Density of states near the Fermi level, change in volume per atom, substitution energy and distance to the site's neighbours for a set of antimony-doped crystals

Collected here are the density of states near the Fermi level, change in volume per atom, substitution energy and distance to the site's neighbours of 11 antimony-doped crystals, as obtained from r2SCAN calculations in the unnamed code.

```
crystal	crystal structure	defect	DOS within 0.4 eV of the Fermi level (states/eV per atom)	change in volume (%)	substitution energy (eV)	mean distance to neighbours (Å)
WSiGe	C2/m	Sb-doped, cell of 36 atoms	0.2	1.47	1.53	2.75
Pd2Si	P-62m	Sb-doped, cell of 27 atoms	0.2	2.66	0.68	2.73
Ba2Nb5O9	P4/mmm	Sb-doped, cell of 32 atoms	0.2	3.76	5.22	2.29
Li7Pb2	Cmmm	Sb-doped, cell of 36 atoms	0.2	-0.48	-1.18	3.10
NiSi2	fluorite	Sb-doped, cell of 24 atoms	0.3	4.46	2.02	2.46
Al	fcc	Sb-doped, cell of 36 atoms	0.4	2.10	1.27	2.93
Ag3BiTe4	C2/m	Sb-doped, cell of 24 atoms	0.4	-0.56	0.63	3.00
Ni2Ge	P6_3/mmc	Sb-doped, cell of 36 atoms	0.6	1.64	0.81	2.58
Mo5Si3	I4/mcm	Sb-doped, cell of 48 atoms	0.6	1.49	3.26	2.67
FeSi	CsCl type	Sb-doped, cell of 32 atoms	0.7	3.21	4.17	2.45
Co	fcc	Sb-doped, cell of 27 atoms	0.8	2.96	1.35	2.59
```

- Of all the entries, Sb-doped NiSi2 reaches the largest change in volume per atom and Sb-doped Ag3BiTe4 the smallest change in volume per atom, at 4.46 % and −0.56 % respectively.
- On the whole, a larger change in volume per atom goes with a smaller distance to the site's neighbours in this table.
- Compared with Sb-doped Ni2Ge, Sb-doped Pd2Si has the larger change in volume per atom (2.66 % against 1.64 %). Even so, its distance to the site's neighbours is larger: 2.73 Å against 2.58 Å.

Here the defects carry no charge, and their energies are taken with the pure elements as the source and sink of atoms.